## Computed elastic constant C12, maximum zone-centre phonon frequency without LO shift and elastic constant C44 for crystals of space group R-3 that contain cobalt

This table gathers 9 crystals of space group R-3 that contain cobalt and gives the elastic constant C12, maximum zone-centre phonon frequency without LO shift and elastic constant C44 of each, as PET-OMat-S predicts them in UPET.

```
crystal    C12 (GPa)  max. phonon at Γ, no LO shift (cm⁻¹)  C44 (GPa)
La3Co2          45.5                                   136      10.80
MgCo4S6         69.7                                   421      56.94
Al10CoW         64.8                                   406      58.10
La2MnCoO6      129.2                                   613      59.41
Al10CoMo        65.0                                   407      59.57
NbAl10Co        57.7                                   392      60.16
FeCoO3         136.5                                   667     110.00
CoNiC2O6        87.0                                  1392      51.77
FeCo3Se8        61.4                                   267      76.55
```

No crystal here has a maximum zone-centre phonon frequency without LO shift above that of CoNiC2O6, 1392 cm⁻¹, and none falls below that of La3Co2, 136 cm⁻¹. Where the elastic constant C12 is higher, the maximum zone-centre phonon frequency without LO shift tends to be higher too. Compare La2MnCoO6 with CoNiC2O6. The elastic constant C12 is higher for La2MnCoO6, 129.2 GPa against 87.0 GPa, and still the maximum zone-centre phonon frequency without LO shift of La2MnCoO6 is lower: 613 cm⁻¹ against 1392 cm⁻¹. Among the crystals, 3 contain oxygen. Their mean maximum zone-centre phonon frequency without LO shift is 891 cm⁻¹, against 338 cm⁻¹ for all the others.